Here we collect 6 crystals of space group P-6 that contain antimony and their formation energy, volume per atom, density and lattice parameter c. Every value was calculated with PBE, using VASP 6.6.1.

| crystal | formation energy (eV/atom) | volume per atom (Å³) | density (g/cm³) | c (Å) |
|---|---|---|---|---|
| Ti6AlBSb | -0.45 | 16.2 | 5.075 | 3.388 |
| Mn6AlBSb | -0.04 | 12.6 | 7.159 | 3.017 |
| Ti6GaBSb | -0.50 | 16.1 | 5.610 | 3.412 |
| Hf6AlBSb | -0.44 | 19.5 | 11.671 | 3.566 |
| Fe3Pt3Sb2As | 0.09 | 16.4 | 12.036 | 2.987 |
| Ca3Ag3SbP2 | -0.72 | 21.9 | 5.291 | 4.319 |

There is a rough trend that the formation energy is lower where the lattice parameter c is larger. Hf6AlBSb and Ti6AlBSb go the other way. Although the lattice parameter c of Hf6AlBSb (3.566 Å) is larger than that of Ti6AlBSb (3.388 Å), the formation energy of Hf6AlBSb (-0.44 eV/atom) is higher than that of Ti6AlBSb (-0.45 eV/atom). In terms of lattice parameter c, Fe3Pt3Sb2As sits at the low end with 2.987 Å and Ca3Ag3SbP2 at the high end with 4.319 Å.

Keep in mind that these calculations say nothing about whether every crystal here can be made. Some are known only on paper.